# Films with (100) faces: calculated density of states near the Fermi level and work function

Using SIESTA with PBE, I obtained density of states near the Fermi level and work function for 7 films with (100) faces. These are listed in the table. The crystal structures were relaxed beforehand with PBEsol.

```json
[
  {"crystal": "CaNiAgP2(100)", "crystal structure": "I-4m2", "film": "8.1 Å", "DOS within 0.2 eV of the Fermi level (states/eV per atom)": 0.3, "work function (eV)": 3.206},
  {"crystal": "Ag2Pd(100)", "crystal structure": "C2/m", "film": "6.9 Å", "DOS within 0.2 eV of the Fermi level (states/eV per atom)": 0.4, "work function (eV)": 4.694},
  {"crystal": "VO2(100)", "crystal structure": "rutile", "film": "4.5 Å", "DOS within 0.2 eV of the Fermi level (states/eV per atom)": 0.4, "work function (eV)": 5.285},
  {"crystal": "YNi2P2(100)", "crystal structure": "I4/mmm", "film": "3.8 Å", "DOS within 0.2 eV of the Fermi level (states/eV per atom)": 0.7, "work function (eV)": 3.730},
  {"crystal": "IrO2(100)", "crystal structure": "rutile", "film": "11.2 Å", "DOS within 0.2 eV of the Fermi level (states/eV per atom)": 0.8, "work function (eV)": 5.955},
  {"crystal": "NiPtW(100)", "crystal structure": "Imm2", "film": "4.1 Å", "DOS within 0.2 eV of the Fermi level (states/eV per atom)": 1.0, "work function (eV)": 4.409},
  {"crystal": "TaWMo(100)", "crystal structure": "I4mm", "film": "4.8 Å", "DOS within 0.2 eV of the Fermi level (states/eV per atom)": 1.2, "work function (eV)": 3.169}
]
```

In this table, knowing the density of states near the Fermi level of a crystal tells me little about its work function. The mean work function is 3.782 eV for the 3 crystals that contain nickel and 4.776 eV for those that do not.